**Results for crystals that contain chlorine: density, bulk modulus and Young's modulus**

So far I have finished 10 crystals that contain chlorine. The table shows their density, bulk modulus and Young's modulus, all calculated with PET-OMAD-S in UPET.

```
crystal       structure  density (g/cm³)  bulk modulus (GPa)  Young's modulus (GPa)
K2ICl            P4/mmm              2.7               14.90                   19.0
K4Cl3F            Pm-3m              2.1               20.28                   28.2
BeCl2            P3_121              2.2               21.63                   35.2
Cs2SrSnCl6       P4/mmm              3.3               23.35                   27.2
Li4I3Cl           Pm-3m              3.9               25.26                   39.1
BaSrCl4          P4/mmm              3.4               35.52                   31.7
Ca6As2Br3Cl3       Pmmm              3.2               39.18                   62.3
Ba2NCl             R-3m              5.0               39.63                   46.9
CaClF            P4/nmm              3.1               58.08                   76.4
LuH2Cl           P6/mmm              6.0               66.22                   68.0
```

- Of the crystals in the table, LuH2Cl has the highest density (6.0 g/cm³) and K4Cl3F the lowest density (2.1 g/cm³).
- On the whole, a higher bulk modulus is mostly found in the crystals whose density is higher.
- I note an exception in Li4I3Cl compared with CaClF: its density is higher (3.9 g/cm³ versus 3.1 g/cm³), while its bulk modulus is lower (25.26 GPa versus 58.08 GPa).